Densities across crystals of four elements

This table holds calculated values of densities for 17 crystals of four elements. The calculations used PBEsol and were run in GPAW 26.7.0. Mean atomic masses are taken from the formulas and do not depend on the calculations.

<table>
<tr><th>crystal</th><th>density (g/cm³)</th><th>mean atomic mass (u)</th></tr>
<tr><td>Ta3V3GaGe (R3)</td><td>11.495</td><td>104.75</td></tr>
<tr><td>TaW2CN2 (P-6m2)</td><td>15.801</td><td>98.11</td></tr>
<tr><td>Al3NiPtIr (P4mm)</td><td>11.043</td><td>87.82</td></tr>
<tr><td>Zr2HfTaSi4 (Pmmm)</td><td>8.049</td><td>81.78</td></tr>
<tr><td>CoNiPd2Ge2 (P-6m2)</td><td>10.171</td><td>79.29</td></tr>
<tr><td>Ga2Cu2Se3S (C2)</td><td>5.324</td><td>66.94</td></tr>
<tr><td>KLaSn2S6 (P4/mmm)</td><td>4.131</td><td>60.78</td></tr>
<tr><td>LuTa2AlO8 (Immm)</td><td>8.279</td><td>57.65</td></tr>
<tr><td>Ba2TiNbO6 (P4/mmm)</td><td>6.484</td><td>51.14</td></tr>
<tr><td>RbK2BiF6 (Fm-3m)</td><td>3.558</td><td>48.66</td></tr>
<tr><td>Li4SiSnAs4 (Amm2)</td><td>3.821</td><td>47.42</td></tr>
<tr><td>Mg2ZnCdS4 (Pm)</td><td>3.315</td><td>44.33</td></tr>
<tr><td>ZrHfTi2O8 (Pmmm)</td><td>5.949</td><td>41.12</td></tr>
<tr><td>TiAl2PbO6 (P4/mmm)</td><td>6.718</td><td>40.50</td></tr>
<tr><td>Na2Mg2TeC (Pmm2)</td><td>2.711</td><td>39.03</td></tr>
<tr><td>KScZr2O6 (Pmm2)</td><td>4.285</td><td>36.25</td></tr>
<tr><td>YNbSi2O8 (I-4)</td><td>5.112</td><td>30.50</td></tr>
</table>

Of all entries, TaW2CN2 has the highest density, 15.801 g/cm³, and Na2Mg2TeC the lowest, 2.711 g/cm³. The table shows a tendency for the mean atomic mass to rise along with the density. Compare TiAl2PbO6 and KLaSn2S6: the density is 6.718 g/cm³ for TiAl2PbO6 and 4.131 g/cm³ for KLaSn2S6, while the mean atomic mass is 40.50 u and 60.78 u. Against the tendency, the mean atomic mass of TiAl2PbO6 is lower. KLaSn2S6 is less dense than TiAl2PbO6 although its atoms are heavier. The reason is that they take up more room: 24.43 Å³ per atom against 10.01 Å³. Averaged over the 4 crystals that contain tantalum, the density is 10.906 g/cm³. The remaining crystals average 5.586 g/cm³.